The table lists the transverse speed of sound and elastic constant C44 of 12 crystals that contain nickel, calculated with PBEsol in GPAW. The mean atomic mass is not a calculated result but follows directly from the chemical formula.

```json
[
  {"crystal": "InNiBi", "structure": "half-Heusler", "transverse speed of sound (km/s)": 1.72, "C44 (GPa)": 22.29, "mean atomic mass (u)": 127},
  {"crystal": "Cd3Ni", "structure": "Cu3Au type", "transverse speed of sound (km/s)": 1.81, "C44 (GPa)": 47.53, "mean atomic mass (u)": 99},
  {"crystal": "HfNi2", "structure": "cubic Laves", "transverse speed of sound (km/s)": 2.75, "C44 (GPa)": 101.18, "mean atomic mass (u)": 99},
  {"crystal": "YNiSb", "structure": "half-Heusler", "transverse speed of sound (km/s)": 2.94, "C44 (GPa)": 52.83, "mean atomic mass (u)": 90},
  {"crystal": "InNi", "structure": "CsCl type", "transverse speed of sound (km/s)": 2.16, "C44 (GPa)": 72.41, "mean atomic mass (u)": 87},
  {"crystal": "NiMo3", "structure": "Cu3Au type", "transverse speed of sound (km/s)": 2.92, "C44 (GPa)": 148.35, "mean atomic mass (u)": 87},
  {"crystal": "ScNiSb", "structure": "half-Heusler", "transverse speed of sound (km/s)": 3.29, "C44 (GPa)": 71.29, "mean atomic mass (u)": 75},
  {"crystal": "Ni2AgGe", "structure": "Heusler", "transverse speed of sound (km/s)": 1.01, "C44 (GPa)": 17.44, "mean atomic mass (u)": 74},
  {"crystal": "Ni3Sn", "structure": "Cu3Au type", "transverse speed of sound (km/s)": 3.02, "C44 (GPa)": 110.73, "mean atomic mass (u)": 74},
  {"crystal": "NiSiGe", "structure": "half-Heusler", "transverse speed of sound (km/s)": 2.61, "C44 (GPa)": 50.72, "mean atomic mass (u)": 53},
  {"crystal": "Cs2NiF6", "structure": "Fm-3m", "transverse speed of sound (km/s)": 1.27, "C44 (GPa)": 6.32, "mean atomic mass (u)": 49},
  {"crystal": "NiSi2", "structure": "fluorite", "transverse speed of sound (km/s)": 3.27, "C44 (GPa)": 74.36, "mean atomic mass (u)": 38}
]
```

Among the listed crystals, the transverse speed of sound is highest for ScNiSb (3.29 km/s) and lowest for Ni2AgGe (1.01 km/s). Crystals with a higher transverse speed of sound tend to have a higher elastic constant C44, although not without exception. ScNiSb and NiMo3 do not follow this trend. ScNiSb has the higher transverse speed of sound (3.29 km/s against 2.92 km/s), but its elastic constant C44 is lower (71.29 GPa against 148.35 GPa). A similar transverse speed of sound does not imply a similar elastic constant C44, as seen for YNiSb (2.94 km/s, 52.83 GPa) and NiMo3 (2.92 km/s, 148.35 GPa).